## Density of states near the Fermi level and net spin moment per atom of crystals of space group P-3m1

Using the unnamed code and r2SCAN+rVV10, we calculated the density of states near the Fermi level and net spin moment per atom of 7 crystals of space group P-3m1, and the table that follows lists them for each crystal.

```
crystal    DOS within 0.2 eV of the Fermi level (states/eV per atom)  net moment per atom (μB)
BaEuSi4                                                          0.4                      1.15
Ga2Fe2O5                                                         0.3                      0.91
CrTe2                                                            0.4                      0.86
Ga2Fe2Te5                                                        0.7                      0.81
CrGa2S4                                                          0.5                      0.55
VSnSe4                                                           0.4                      0.18
Ga2CoS4                                                          0.2                      0.14
```

For this set of crystals, the net spin moment per atom neither rises nor falls in any recognisable way with the density of states near the Fermi level. The density of states near the Fermi level is highest for Ga2Fe2Te5, at 0.7 states/eV per atom, and lowest for Ga2CoS4, at 0.2 states/eV per atom.